### Computed values of band gap, effective hole mass, mean nearest-neighbour distance and formation energy, crystals of four elements

We ran LDA calculations in CP2K for 7 crystals of four elements. The table gives the resulting band gap, effective hole mass, mean nearest-neighbour distance and formation energy for each of them. The band gaps here come from LDA, which usually gives values below the measured ones.

```
crystal,structure,band gap (eV),hole mass (mₑ),mean nearest-neighbour distance (Å),formation energy (eV/atom)
Al5GaAsP5,Pmm2,1.33,0.32,2.3549,-0.574
Sc2AlGaAs4,Amm2,0.40,0.76,2.4907,-0.553
SiGeSnC3,Cm,1.09,0.46,1.9249,0.422
Ga2B2AsN3,P-6m2,0.64,0.17,1.7945,0.128
Al3Ga2In3As8,Pm,0.56,0.10,2.4703,-0.334
MgZn3Te2Se2,P3m1,0.33,0.24,2.5110,-0.592
ZrTiGe2O6,P4mm,1.33,0.61,1.9633,-2.476
```

In most cases, the crystal with the larger mean nearest-neighbour distance has the smaller band gap. An exception: Al5GaAsP5 has a mean nearest-neighbour distance of 2.3549 Å and Ga2B2AsN3 one of 1.7945 Å, so the mean nearest-neighbour distance of Al5GaAsP5 is larger. Even so, the band gap of Al5GaAsP5 (1.33 eV) is larger than that of Ga2B2AsN3 (0.64 eV).